### Density of states near the Fermi level and degree of spin polarisation near the Fermi level of crystals that contain arsenic

None of the values below were measured. The density of states near the Fermi level and degree of spin polarisation near the Fermi level of these 18 crystals that contain arsenic were calculated with LDA in CP2K 2026.2. Before these calculations, the crystal structures had been relaxed with PBEsol. No calculation was needed for the mean atomic mass, which the formula determines.

| crystal | DOS within 0.2 eV of the Fermi level (states/eV per atom) | degree of spin polarisation (%) | mean atomic mass (u) |
|---|---|---|---|
| V2In3As3 (R32) | 0.53 | 29 | 83.9 |
| CsFe2As2 (I4/mmm) | 0.87 | 68 | 78.9 |
| Cr2SbAs (Pmn2_1) | 0.52 | 21 | 75.2 |
| Mn2Zn2SbAs (P4mm) | 0.61 | 6 | 72.9 |
| Mn2Cu2SbAs (P4mm) | 0.58 | 40 | 72.3 |
| LaCrAsO (P4/nmm) | 0.34 | 31 | 70.5 |
| MnAs (Pnma) | 0.57 | 20 | 64.9 |
| Co2As (P4/nmm) | 1.26 | 69 | 64.3 |
| MnCrAs2 (Pnnm) | 0.63 | 1 | 64.2 |
| MnGaFeAs (P2_1) | 0.67 | 58 | 63.9 |
| CrAs (Pnma) | 0.61 | 1 | 63.5 |
| Mn3CuAs2 (P4mm) | 0.67 | 29 | 63.0 |
| CaMnAsBr (Pmm2) | 0.20 | 22 | 62.5 |
| Mn2As (P4/nmm) | 0.53 | 48 | 61.6 |
| CaCo2As2 (I4/mmm) | 0.56 | 20 | 61.6 |
| MnCrAsP (P3m1) | 0.77 | 9 | 53.2 |
| V2Al3As3 (R32) | 0.57 | 34 | 50.9 |
| Mg3V2As3 (R32) | 0.48 | 1 | 49.9 |

On average, the degree of spin polarisation near the Fermi level comes to 13 % for the 5 crystals that contain chromium, and to 34 % for the rest. Set side by side, the degrees of spin polarisation near the Fermi level and mean atomic masses in the table do not follow each other in any obvious way.

Some of these crystals exist only on paper, and calculations of this kind cannot show which of them can be made.